Density and mean nearest-neighbour distance of crystals of three elements

Using MACE with MACE-MPA-0, we obtained the density and mean nearest-neighbour distance of 11 crystals of three elements, listed in the table below. No calculation was needed for the mean atomic mass, which follows from the formula.

| crystal | structure | mean atomic mass (u) | density (g/cm³) | mean nearest-neighbour distance (Å) |
|---|---|---|---|---|
| Ni4PtSi3 | R3 | 64 | 8.82 | 2.3053 |
| AlFe3H | Pm-3m | 39 | 6.62 | 1.9820 |
| MgCd3Se4 | P-43m | 85 | 4.78 | 2.6411 |
| Al2CoCu | P4mm | 44 | 5.72 | 2.4583 |
| Ti2CoSi | F-43m | 46 | 5.63 | 2.5970 |
| Nb2VRe | P2/m | 106 | 10.88 | 2.7136 |
| Ti2CrN3 | C2/m | 32 | 5.78 | 2.0602 |
| SnSeS | Cm | 77 | 4.91 | 2.6488 |
| Nb2AsP | Pmn2_1 | 73 | 7.35 | 2.5468 |
| AlNi2As | Pmc2_1 | 55 | 6.66 | 2.3624 |
| HfWSi | I4mm | 130 | 13.12 | 2.7168 |

In most pairs of crystals, the one with the larger mean nearest-neighbour distance also has the higher mean atomic mass. Compare Al2CoCu and Ni4PtSi3: the mean nearest-neighbour distance is 2.4583 Å for Al2CoCu and 2.3053 Å for Ni4PtSi3, while the mean atomic mass is 44 u and 64 u. Against the tendency, the mean atomic mass of Al2CoCu is lower. No crystal in the table exceeds the mean nearest-neighbour distance of HfWSi, and none falls below that of AlFe3H.